Maximum shift of a host atom, defect formation energy and outward shift of the neighbours of point defects in crystals that contain indium from calculation

For this numerical experiment the maximum shift of a host atom, defect formation energy and outward shift of the neighbours of 9 point defects in crystals that contain indium were calculated with PBE+D3(BJ), using Quantum ESPRESSO 7.5, and the results are collected in the following table.

```
crystal      crystal structure                                                                                     defect  max. shift of a host atom (Å)  defect formation energy (eV)  mean outward shift of neighbours (Å)
In2BiSb                   P4mm                                                        Bi-on-In antisite, cell of 32 atoms                            0.1                           0.4                                 0.047
In2SeS                     R3m                                                                S vacancy, cell of 27 atoms                            0.3                           2.6                                −0.282
Ga2In2TeSe3               P3m1         Se vacancy (site 2 of 3), −3% biaxial strain in the (0001) plane, cell of 31 atoms                            0.3                           1.9                                −0.305
InSe                     P-6m2  Se-on-In antisite (site 2 of 2), +2% biaxial strain in the (0001) plane, cell of 32 atoms                            0.4                           1.3                                 0.009
GaIn2S4                   P3m1                                                 In vacancy (4-fold site), cell of 27 atoms                            0.5                          −0.8                                −0.298
In4Se3S                   P3m1                                          Se-on-In antisite (site 3 of 4), cell of 32 atoms                            0.6                           2.3                                 0.005
GaIn3Te2Se2               P3m1                                                 In vacancy (site 3 of 3), cell of 31 atoms                            1.3                           1.8                                −0.762
GaIn3Se4                  P3m1                                                 In vacancy (site 2 of 3), cell of 31 atoms                            1.7                           2.2                                −0.407
GaInS2                     R3m                                                               In vacancy, cell of 27 atoms                            1.7                           2.6                                −0.465
```

Of all the crystals listed, the Bi-on-In antisite in In2BiSb shows the largest outward shift of the neighbours (0.047 Å) and the In vacancy in GaIn3Te2Se2 the smallest (−0.762 Å). On the whole, the maximum shift of a host atom is smaller where the outward shift of the neighbours is larger, even if not every pair of crystals follows this pattern. One pair that departs from this trend is the Se-on-In antisite in In4Se3S and the Se vacancy in Ga2In2TeSe3. Although the outward shift of the neighbours of the Se-on-In antisite in In4Se3S is larger (0.005 Å compared with −0.305 Å), its maximum shift of a host atom of 0.6 Å is larger than the 0.3 Å found for the Se vacancy in Ga2In2TeSe3. The mean outward shift of the neighbours amounts to −0.447 Å among the 5 crystals that contain gallium and to −0.055 Å among the remaining ones. Each defect is taken as neutral, and its energy is counted for atoms exchanged with the pure elements.